# A comparison of band gaps across crystals that contain indium

This table collects calculated band gaps for 13 crystals that contain indium. The calculations were carried out in GPAW with HSE06@PBE. Before these calculations, the structures were relaxed using a different method, LDA. The mean atomic mass was not calculated but simply worked out from each formula.

```
crystal       structure  band gap (eV)  mean atomic mass (u)
AlInO3             C2/m           3.99                  38.0
In2Se3             P6_1           1.82                  93.3
Y2AlGa2InN6          P1           3.53                  45.3
AlIn2As2P            Cm           1.56                  72.9
In2Te3               Cc           1.14                 122.5
GaInTe3              Cm           0.51                 113.5
Ga3InO6              R3           4.06                  42.0
AlGaIn2As2P2       Pmm2           1.66                  67.3
InHO2            Pmn2_1           3.79                  37.0
AlInO3              R32           4.37                  38.0
GaInN2               Cm           1.68                  53.1
Al2In2As3P           Cm           1.61                  67.4
Ga7InP8            P3m1           1.75                  53.2
```

- The data suggest that the mean atomic mass tends to decrease as the band gap increases, even if not every crystal follows this.
- In2Se3 and AlGaIn2As2P2 are a case where the tendency fails, since In2Se3 has the larger band gap (1.82 eV compared with 1.66 eV) but a mean atomic mass that is higher (93.3 u compared with 67.3 u).
- Likewise, Ga3InO6 has a larger band gap than InHO2 (4.06 eV and 3.79 eV respectively), but the mean atomic mass of Ga3InO6 is higher, with 42.0 u against 37.0 u.
- Taking the 4 crystals that contain oxygen on their own gives a mean band gap of 4.05 eV, while the rest of the table averages 1.70 eV.
- The band gap is largest for AlInO3 (R32), at 4.37 eV, and smallest for GaInTe3, at 0.51 eV.